Below are 13 crystals of space group Cm that contain phosphorus with their effective hole mass, effective electron mass and volume per atom. All values are calculated, with PBEsol in VASP. These results say nothing about whether each crystal can be made. Some of the crystals have so far been described only on paper.

\begin{tabular}{lrrr}
\hline
crystal & hole mass (mₑ) & electron mass (mₑ) & volume per atom (Å³) \\
\hline
AlGaSbP & 0.2 & 0.10 & 24.291 \\
GaInP2 & 0.2 & 0.08 & 22.567 \\
Mg2Be4P3N & 0.4 & 0.53 & 12.586 \\
Al3Ga2InAs2P4 & 0.3 & 0.19 & 21.922 \\
AlGa3As3P & 0.1 & 0.08 & 22.067 \\
AlGa5As2P4 & 0.2 & 0.12 & 20.956 \\
AlGa3In2As3P3 & 0.2 & 0.07 & 23.024 \\
Al3Ga3As5P & 0.2 & 0.08 & 22.361 \\
Al3In3As2P4 & 0.3 & 0.15 & 23.591 \\
Al6SbAs3P2 & 0.3 & 0.32 & 22.979 \\
Al6Sb3As2P & 0.2 & 0.11 & 25.554 \\
In4AsP3 & 0.1 & 0.03 & 26.074 \\
GaIn4AsP4 & 0.1 & 0.04 & 24.761 \\
\hline
\end{tabular}

Of the crystals listed, Mg2Be4P3N has the largest effective electron mass (0.53 mₑ) and In4AsP3 the smallest effective electron mass (0.03 mₑ). I find that a larger effective hole mass usually goes with a larger effective electron mass here. One deviation concerns AlGa3In2As3P3 and AlGa3As3P: with 0.2 mₑ against 0.1 mₑ, AlGa3In2As3P3 has the larger effective hole mass, yet its effective electron mass, 0.07 mₑ, is smaller than the 0.08 mₑ of AlGa3As3P. Separating out the 8 crystals that contain gallium gives a mean effective electron mass of 0.10 mₑ for them and 0.23 mₑ for the rest.